A table of silicon vacancies with maximum shift of a host atom and defect formation energy

The table below has 10 silicon vacancies in it. The columns are maximum shift of a host atom and defect formation energy. None of it is measured. It all comes from MACE-MPA-0 runs in MACE.

```
crystal    crystal structure                                                                                          defect  max. shift of a host atom (Å)  defect formation energy (eV)
Si5GeN8                 R-3m                                                      Si vacancy (6-fold site), cell of 27 atoms                            0.2                          8.35
V2CoNiSi2                R3m                                            Si vacancy (next to 3 Co and 1 Ni), cell of 23 atoms                            0.1                          3.59
YNi2Si2               I4/mmm                                                                    Si vacancy, cell of 24 atoms                            0.0                          2.96
SrCaSi                  Pnma                                                                    Si vacancy, cell of 23 atoms                            0.2                          2.22
SiGe3                     Cm                                                      Si vacancy (site 1 of 3), cell of 35 atoms                            0.4                          2.07
SiGe                   P-3m1  Si vacancy (next to 3 Ge and 1 Si), −1.2% biaxial strain in the (0001) plane, cell of 31 atoms                            0.3                          2.06
SiS                        –                                                             Si vacancy, sheet, cell of 47 atoms                            1.0                          1.66
Si3Sn2                   R3m                                                      Si vacancy (site 2 of 6), cell of 29 atoms                            0.4                          1.09
Si4GeC3                 Amm2                                                      Si vacancy (next to 2 C), cell of 31 atoms                            0.4                          0.54
Si3GeSnC3               P3m1                                                      Si vacancy (next to 3 C), cell of 31 atoms                            2.1                         −0.77
```

Which crystal has the highest defect formation energy? That's the Si vacancy in Si5GeN8, at 8.35 eV. The lowest belongs to the Si vacancy in Si3GeSnC3, at −0.77 eV. Now compare the maximum shift of a host atom with the defect formation energy. A larger maximum shift of a host atom mostly comes with a lower defect formation energy. The trend isn't perfect. Compare the Si vacancy in Si5GeN8 with the Si vacancy in YNi2Si2. Maximum shift of a host atom: 0.2 Å and 0.0 Å. Defect formation energy: 8.35 eV and 2.96 eV. So the Si vacancy in Si5GeN8 has the larger maximum shift of a host atom, but its defect formation energy is higher.

The defects are neutral. Their energies are for atoms exchanged with the pure elements.